We calculated the density, band gap and volume per atom of 18 crystals that contain zinc with LDA, using Quantum ESPRESSO 7.5, and collected the results in the table below.

```
crystal     structure  density (g/cm³)  band gap (eV)  volume per atom (Å³)
ZnHg2Te3        I-4m2            7.508            0.0                  31.3
Mg2ZnTe3        I-4m2            4.515            1.8                  30.5
BaZn             R-3m            5.593            0.0                  30.1
ZnCd2Te2Se       P3m1            5.926            0.0                  29.2
Zn2IBr3         P-6m2            4.860            0.0                  28.3
CaZnSeS          P3m1            3.611            1.8                  24.9
Zn3CdTe2S2       P3m1            5.443            0.0                  23.9
MgZnCdS3       C222_1            3.869            2.0                  21.3
NaZn2Al2       I4/mmm            3.844            0.0                  17.9
NaZnP          P4/nmm            3.774            0.8                  17.5
ZnBeS2          P-4m2            3.570            2.8                  16.1
MgZnCu           Imma            6.047            0.0                  14.0
Zn4TeO7         F-43m            5.326            0.0                  13.0
ZnNiPd2          Pmm2           10.856            0.0                  12.9
Zn2CuO3          P3m1            6.022            0.0                  11.1
ZnNi        CsCl type            9.325            0.0                  11.0
MgZnF4           Cmmm            4.268            4.9                  10.7
Li3Zn2SbO6       C2/m            5.529            2.7                   9.2
```

Of all the crystals listed, ZnHg2Te3 has the largest volume per atom at 31.3 Å³, while Li3Zn2SbO6 has the smallest at 9.2 Å³. Comparing the volume per atom with the band gap across the table shows no clear pattern. The mean volume per atom is 11.1 Å³ for the group of 3 crystals that contain oxygen, against 21.3 Å³ outside that group.

Band gaps calculated with LDA are usually smaller than measured ones. The densities may be slightly high, since LDA usually gives volumes slightly smaller than measured.